The following table gives mean nearest-neighbour distance and formation energy for 16 crystals of three elements. The values were obtained from SevenNet-l3i5 calculations performed with SevenNet.

| crystal | mean nearest-neighbour distance (Å) | formation energy (eV/atom) |
|---|---|---|
| Sr2SnO4 (Cmce) | 2.1806 | -2.39 |
| Ca4MnS5 (P-6m2) | 2.6857 | -1.69 |
| Cd2Re2O7 (Fd-3m) | 2.0344 | -1.32 |
| Mg2Pt3O8 (R-3m) | 2.0632 | -1.16 |
| Co4Si3Ge (P2_1) | 2.3329 | -0.53 |
| Ga5InAs6 (P31m) | 2.5044 | -0.32 |
| MoSiGe (I4mm) | 2.6662 | -0.30 |
| W2Si3Ge (Pm) | 2.6279 | -0.25 |
| HgPbS2 (R-3m) | 2.8636 | -0.25 |
| CuAsS (Pnma) | 2.2950 | -0.18 |
| Ta2Nb3C5 (P-6m2) | 2.2809 | -0.16 |
| VWC2 (P-6m2) | 2.0460 | -0.03 |
| GeSiC2 (P3m1) | 1.9251 | 0.08 |
| In4Sb3N (P-43m) | 2.5471 | 0.12 |
| InBN2 (P3m1) | 1.7119 | 0.13 |
| Ge2Pb5C3 (P3m1) | 2.5244 | 1.05 |

In terms of formation energy, Ge2Pb5C3 (1.05 eV/atom) and Sr2SnO4 (-2.39 eV/atom) mark the two ends of the range. Within this set, the formation energy shows no consistent dependence on the mean nearest-neighbour distance. Separating the table into the 3 crystals that contain oxygen and the rest gives mean values of formation energy of -1.62 eV/atom and -0.18 eV/atom, respectively.